# Values of linear thermal expansion coefficient at 300 K, elastic constant C13 and density for crystals that contain tungsten

Calculations with PET-OMAD-S in UPET gave linear thermal expansion coefficient at 300 K, elastic constant C13 and density for 10 crystals that contain tungsten. The table collects the results.

\begin{tabular}{lrrr}
\hline
crystal & linear thermal expansion at 300 K (×10⁻⁶/K) & C13 (GPa) & density (g/cm³) \\
\hline
Al5W (P6\_322) & 11.18 & 83.3 & 5.84 \\
NbW2 (I4/mmm) & 5.15 & 178.6 & 15.66 \\
WSi3C4 (P3m1) & 2.69 & 122.4 & 6.01 \\
SrWS4 (I4\_1/a) & 15.57 & 28.2 & 4.41 \\
WMoSi4 (P4/mmm) & 7.17 & 97.0 & 8.14 \\
VWSi4 (P4/mmm) & 7.70 & 93.2 & 7.42 \\
WPbO4 (I4\_1/a) & 15.28 & 49.9 & 8.48 \\
WAs (I4\_1md) & 6.33 & 166.8 & 13.44 \\
Ni4W (I4/m) & 9.42 & 201.8 & 12.32 \\
TaW2N3 (R32) & 6.17 & 255.4 & 15.89 \\
\hline
\end{tabular}

The linear thermal expansion coefficient at 300 K ranges from 2.69 ×10⁻⁶/K for WSi3C4 to 15.57 ×10⁻⁶/K for SrWS4. Where the elastic constant C13 is higher, the linear thermal expansion coefficient at 300 K is usually smaller. One exception is Ni4W. Its elastic constant C13 of 201.8 GPa exceeds the 122.4 GPa of WSi3C4. Its linear thermal expansion coefficient at 300 K, 9.42 ×10⁻⁶/K, is nevertheless larger than the 2.69 ×10⁻⁶/K of WSi3C4. Crystals that contain silicon number 3. Their linear thermal expansion coefficient at 300 K averages 5.85 ×10⁻⁶/K. The rest average 9.87 ×10⁻⁶/K.